We calculate the bulk modulus and shear modulus of 14 crystals of space group Amm2 with PET-MAD-S 1.6, using UPET 0.3.1, and collect the values in the table below.

```
crystal       bulk modulus (GPa)  shear modulus (GPa)
In4As3P                     57.8                   25
PdPtGe                     164.7                   29
AlGa3Sb2P2                  61.8                   37
SrLaAuSi3                   70.1                   38
ZrTiGe2                    108.5                   39
Al4As3P                     70.3                   42
Ga4As3P                     65.9                   42
TiAl4Mo                    119.3                   73
WMoS3O                     178.6                   79
ZrMoSi3Ge                  143.8                  101
Ti3Al4Mo3                  149.6                  105
TaWMoAs3                   179.0                  109
Zr2HfTi2NbN6               223.5                  113
WMoSi3Ge                   191.3                  162
```

The table shows a tendency for the shear modulus to increase along with the bulk modulus. PdPtGe departs from this tendency: its bulk modulus is higher than that of Al4As3P (164.7 GPa against 70.3 GPa), yet its shear modulus is lower (29 GPa against 42 GPa). In the series Al4As3P 70.3 GPa, Ga4As3P 65.9 GPa, In4As3P 57.8 GPa, one element moves down its group from entry to entry, and the bulk modulus decreases every time. The 4 crystals that contain phosphorus have a mean bulk modulus of 64.0 GPa, the others a mean of 152.8 GPa. The bulk modulus ranges from 57.8 GPa for In4As3P to 223.5 GPa for Zr2HfTi2NbN6.

Whether each of these crystals can actually be made lies outside what such calculations show, and some exist only on paper.